Table of effective hole mass and band gap for crystals that contain magnesium

This entry collects effective hole mass and band gap for 11 crystals that contain magnesium. The values come from r2SCAN calculations carried out in VASP. These calculations start from structures that had already been relaxed with PBE. Mean atomic masses are taken from the chemical formula rather than from the calculations.

| crystal | hole mass (mₑ) | mean atomic mass (u) | band gap (eV) |
|---|---|---|---|
| MgZn2GeO4 (P3m1) | 2.67 | 36.5 | 1.27 |
| Mg2TiSiO6 (R3) | 1.66 | 22.1 | 3.83 |
| Mg2Zn3O5 (R-3m) | 1.25 | 32.5 | 2.27 |
| MgZn4O5 (R3m) | 0.68 | 36.6 | 1.37 |
| Mg4ZnS5 (C2/m) | 0.65 | 32.3 | 2.42 |
| MgTeO (R3) | 0.63 | 56.0 | 0.51 |
| MgTe (P6_3mc) | 0.51 | 76.0 | 3.02 |
| MgCdSeS (P3m1) | 0.46 | 61.9 | 1.69 |
| Mg2Cd2Te3Se (Amm2) | 0.34 | 91.9 | 1.62 |
| MgZn2CdTe2Se2 (Cmm2) | 0.30 | 85.1 | 1.36 |
| MgPbTeSe (R3m) | 0.30 | 109.5 | 0.89 |

On the whole, the mean atomic mass tends to be lower where the effective hole mass is larger. The tendency does not hold for MgZn2GeO4 and Mg4ZnS5. Although MgZn2GeO4 has a larger effective hole mass (2.67 mₑ, against 0.65 mₑ for Mg4ZnS5), its mean atomic mass of 36.5 u is higher than the 32.3 u of Mg4ZnS5. Crystals that contain oxygen, of which there are 5, have a mean effective hole mass of 1.38 mₑ. The rest average 0.43 mₑ.